Table of mean nearest-neighbour distance and density of states near the Fermi level for films that contain zirconium

The following entries cover 16 films that contain zirconium. Their mean nearest-neighbour distance and density of states near the Fermi level are calculated values, obtained with PBEsol in Quantum ESPRESSO.

```
crystal	crystal structure	film	mean nearest-neighbour distance (Å)	DOS within 0.2 eV of the Fermi level (states/eV per atom)
Zr3Ti2(0001)	–	13 Å, Ti at the surface	2.9411	1.4
ZrAg(110)	P4/nmm	7.3 Å	2.8401	0.9
Zr2Si(101)	I4/mcm	10.3 Å	2.7129	0.8
Zr3Cu2Rh(100)	Cmmm	4.5 Å	2.6105	1.3
ZrNi(001)	Cmcm	10.1 Å	2.5548	0.8
ZrSi(110)	Cmcm	7.0 Å	2.5527	0.9
ZrTiSi2(100)	Pmn2_1	7.4 Å	2.4866	0.6
ZrMoP2(11-20)	P-6m2	8.2 Å	2.4374	0.7
Zr3CN2(001)	Immm	19.5 Å	2.2505	0.3
ZrN(001)	rock salt	20.5 Å	2.2428	0.3
ZrHf3N4(010)	C2/m	4.8 Å	2.1918	0.6
ZrHfTiN3(010)	Imm2	8.9 Å	2.1289	0.5
ZrTiN2(11-20)	R-3m	4.7 Å	2.1004	0.5
ZrTi2CN2(110)	I4mm	4.4 Å	2.0788	0.5
ZrTaC2(10-10)	R-3m	5.6 Å	2.0715	0.6
ZrTi3N4(110)	P4/mmm	10.8 Å	2.0712	0.4
```

There is a general tendency for the mean nearest-neighbour distance to be larger in crystals with a higher density of states near the Fermi level. The tendency does not hold for ZrTaC2(10-10) and Zr3CN2(001). With a density of states near the Fermi level of 0.6 states/eV per atom, ZrTaC2(10-10) exceeds Zr3CN2(001) (0.3 states/eV per atom), while its mean nearest-neighbour distance of 2.0715 Å is smaller than the 2.2505 Å of Zr3CN2(001). A further exception is found in ZrTi2CN2(110) and ZrN(001). Although the density of states near the Fermi level of ZrTi2CN2(110) is higher, at 0.5 states/eV per atom compared with 0.3 states/eV per atom, its mean nearest-neighbour distance (2.0788 Å) is smaller than that of ZrN(001) (2.2428 Å).